Crystals that contain gallium: mean nearest-neighbour distance and formation energy

For 12 crystals that contain gallium, the mean nearest-neighbour distance and formation energy were calculated with WC, using SIESTA, and are listed in the table. Mean atomic masses are derived from the formulas and are not outputs of the calculations.

| crystal | structure | mean nearest-neighbour distance (Å) | formation energy (eV/atom) | mean atomic mass (u) |
|---|---|---|---|---|
| AlGaO3 | R3c | 1.891 | −2.542 | 28.94 |
| K3GaCl6 | Fm-3m | 2.684 | −1.858 | 39.97 |
| Sc5Ga2N7 | R-3m | 2.199 | −1.754 | 33.02 |
| ScAlGaInN4 | P2/m | 2.146 | −0.958 | 39.06 |
| AlGa5N6 | P3m1 | 1.940 | −0.917 | 38.30 |
| Al2Ga2AsP3 | Pm | 2.384 | −0.458 | 45.16 |
| GaAlAs2 | Cm | 2.466 | −0.399 | 61.64 |
| Ga5InAs3P3 | P3m1 | 2.421 | −0.295 | 65.09 |
| AlGa2SbAs2 | P3m1 | 2.504 | −0.238 | 73.01 |
| Ga5InSb3As3 | Cm | 2.549 | −0.187 | 87.79 |
| AlGa3Sb3P | Cm | 2.523 | −0.169 | 79.05 |
| GaInSbAs | R3m | 2.627 | −0.096 | 95.31 |

Crystals with a higher mean atomic mass tend to have a higher formation energy as well. The trend does not hold for K3GaCl6 and AlGa5N6. Although K3GaCl6 has a higher mean atomic mass (39.97 u versus 38.30 u), its formation energy is lower, at −1.858 eV/atom compared with −0.917 eV/atom.

The 6 crystals that contain arsenic have a mean formation energy of −0.279 eV/atom, while the others have a mean of −1.366 eV/atom. The formation energy is highest for GaInSbAs and lowest for AlGaO3, with values of −0.096 eV/atom and −2.542 eV/atom.